The electronic permittivity, band gap, formation energy and static permittivity of crystals that contain sulfur

The unnamed code was used with LDA to calculate the electronic permittivity, band gap, formation energy and static permittivity of 9 crystals that contain sulfur. The table gives the results. With LDA, calculated band gaps tend to be too small.

| crystal | electronic relative permittivity | band gap (eV) | formation energy (eV/atom) | static relative permittivity |
|---|---|---|---|---|
| TeSO6 (R-3) | 6.0 | 1.6 | -0.979 | 20.2 |
| Zn4TeSe2S (I-42m) | 7.7 | 1.3 | -0.638 | 10.3 |
| Mg2HgSeS2 (Cm) | 5.8 | 1.5 | -1.015 | 9.6 |
| SiS2 (I-42d) | 5.8 | 2.6 | -0.747 | 8.2 |
| Li3PSe3S (Cm) | 5.4 | 1.9 | -0.830 | 7.9 |
| Li3PSe2S2 (Fmm2) | 5.0 | 2.2 | -0.896 | 7.5 |
| Mg6TeSe3S2 (P3m1) | 4.8 | 1.4 | -1.245 | 7.4 |
| Li3PSeS3 (Cm) | 4.8 | 2.4 | -0.968 | 7.2 |
| Li3PS4 (I-42m) | 4.5 | 2.7 | -1.040 | 6.8 |

The electronic permittivity is highest for Zn4TeSe2S and lowest for Li3PS4. The values are 7.7 and 4.5. In most pairs of crystals, the one with the higher electronic permittivity also has the higher static permittivity. Zn4TeSe2S is an exception. Its electronic permittivity is higher than that of TeSO6, 7.7 against 6.0. Yet its static permittivity is lower, 10.3 against 20.2. 4 crystals in the table contain phosphorus. Their mean electronic permittivity is 4.9. The others average 6.0.